Computed mean nearest-neighbour distance, electron affinity, ionisation energy and minimum direct gap, films with (010) faces

Calculations with PBEsol in VASP 6.6.1 gave the mean nearest-neighbour distance, electron affinity, ionisation energy and minimum direct gap shown below for 17 films with (010) faces.

| crystal | crystal structure | film | mean nearest-neighbour distance (Å) | electron affinity (eV) | ionisation energy (eV) | minimum direct gap (eV) |
|---|---|---|---|---|---|---|
| In3Sb2P(010) | Imm2 | 13.4 Å | 2.642 | 4.2 | 4.571 | 0.331 |
| Ga4Sb3As(010) | Cm | 10.6 Å | 2.540 | 4.1 | 4.603 | 0.486 |
| Al3SbPN(010) | Cm | 7.3 Å | 2.073 | 4.0 | 5.023 | 0.987 |
| BiSbTe2Se(010) | Cm | 4.2 Å | 2.712 | 3.7 | 4.817 | 1.154 |
| Ga2InAsP2(010) | Cm | 8.0 Å | 2.385 | 4.1 | 5.205 | 1.231 |
| MgGeAs2(010) | Pna2_1 | 4.2 Å | 2.398 | 4.1 | 5.408 | 1.286 |
| InBr(010) | Cmcm | 18.1 Å | 2.981 | 3.4 | 4.313 | 1.294 |
| Al2GaInP4(010) | Cm | 7.9 Å | 2.359 | 4.3 | 5.557 | 1.579 |
| MgCd2Te2Se(010) | Cm | 11.2 Å | 2.645 | 3.9 | 5.600 | 1.656 |
| SnSiO4(010) | Cmmm | 6.4 Å | 1.850 | 5.9 | 7.574 | 1.662 |
| MgSnO2(010) | P2_1/m | 7.0 Å | 2.022 | 2.9 | 4.626 | 1.717 |
| Al2In3As3P2(010) | Cm | 4.1 Å | 2.407 | 3.7 | 5.446 | 1.868 |
| AlGaS3(010) | Cc | 6.4 Å | 2.234 | 3.8 | 6.017 | 2.168 |
| TiO2(010) | Pbca | 13.8 Å | 1.867 | 5.5 | 7.778 | 2.297 |
| TaInO4(010) | P2/c | 11.6 Å | 1.954 | 4.0 | 7.040 | 3.155 |
| Sr2CN2Cl2(010) | C2/m | 8.5 Å | 2.068 | 1.6 | 4.900 | 3.338 |
| SiO2(010) | Cc | 4.4 Å | 1.634 | 2.9 | 8.306 | 5.436 |

The minimum direct gap is largest for SiO2(010), at 5.436 eV, and smallest for In3Sb2P(010), at 0.331 eV. Crystals with a larger minimum direct gap mostly have a smaller mean nearest-neighbour distance.

The tendency does not hold for MgCd2Te2Se(010) and Al3SbPN(010). Although MgCd2Te2Se(010) has the larger minimum direct gap, 1.656 eV against 0.987 eV, its mean nearest-neighbour distance of 2.645 Å is larger than the 2.073 Å of Al3SbPN(010). With a minimum direct gap of 1.286 eV for MgGeAs2(010) and 1.294 eV for InBr(010), the two are almost equal in minimum direct gap. Their mean nearest-neighbour distance, at 2.398 Å and 2.981 Å, is not. Mean minimum direct gap: 0.739 eV for the 4 crystals that contain antimony, 2.207 eV for the rest.